Table of density and volume per atom for crystals that contain europium

For 8 crystals that contain europium I calculated the density and volume per atom with PBE, using VASP 6.6.1. The results are in the table below.

| crystal | structure | density (g/cm³) | volume per atom (Å³) |
|---|---|---|---|
| K3Eu | Fm-3m | 1.7 | 66.0 |
| CsEu | WC type | 3.7 | 63.9 |
| CsEu3 | Fm-3m | 4.7 | 52.0 |
| EuBi | WC type | 8.3 | 36.1 |
| EuTe2 | I4/mcm | 6.9 | 32.8 |
| EuS2 | fluorite | 4.9 | 24.6 |
| EuIr | rock salt | 11.8 | 24.2 |
| EuS3 | P4/mmm | 5.3 | 19.5 |

I see a general tendency for a larger volume per atom to go with a lower density. EuBi does not fit the trend. Compared with EuS2, its volume per atom is larger (36.1 Å³ against 24.6 Å³), while its density is higher (8.3 g/cm³ against 4.9 g/cm³). EuBi has the larger volume per atom and still the higher density. Density is the mean atomic mass over the volume per atom, and the atoms of EuBi are heavier on average, 180 u compared with 72 u for EuS2. The largest volume per atom in the table belongs to K3Eu (66.0 Å³), the smallest to EuS3 (19.5 Å³). The volume per atom hardly separates EuS2 (24.6 Å³) from EuIr (24.2 Å³). The density does: 4.9 g/cm³ against 11.8 g/cm³.